The table lists the ionisation energy, electron affinity and minimum direct gap of 11 films with (110) faces, calculated with HSE06 in VASP 6.6.1. All crystal structures had been relaxed with another method, PBEsol, before these runs.

```
crystal         crystal structure                     film  ionisation energy (eV)  electron affinity (eV)  minimum direct gap (eV)
RbBr(110)               CsCl type                   11.5 Å                     6.0                    1.24                     4.73
KNaLi2Te2(110)               Pmma                    7.0 Å                     4.9                    2.42                     2.50
AlN(110)                        –  11 Å, Al at the surface                     6.5                    2.61                     4.01
SiC(110)              zinc blende         10.8 Å, H-capped                     5.7                    2.98                     2.85
GeSn(110)             zinc blende          4.3 Å, H-capped                     5.3                    3.02                     2.58
ScInN2(110)                P4/mmm                    9.1 Å                     4.3                    3.30                     1.60
BeTe(110)             zinc blende                   11.9 Å                     5.7                    3.34                     2.91
VGaS4(110)                   Cmcm                   16.9 Å                     4.9                    3.43                     1.60
ScPdSb(110)          half-Heusler                    8.9 Å                     3.9                    3.46                     0.45
AlAs(110)             zinc blende                   14.1 Å                     5.8                    4.33                     2.04
AlP(110)                        –   10 Å, P at the surface                     6.2                    4.55                     2.01
```

A larger electron affinity tends to go with a smaller minimum direct gap. BeTe(110) goes against this: its electron affinity is larger than that of KNaLi2Te2(110) (3.34 eV against 2.42 eV), yet its minimum direct gap is larger (2.91 eV against 2.50 eV). Of all entries, AlP(110) has the largest electron affinity (4.55 eV) and RbBr(110) the smallest electron affinity (1.24 eV).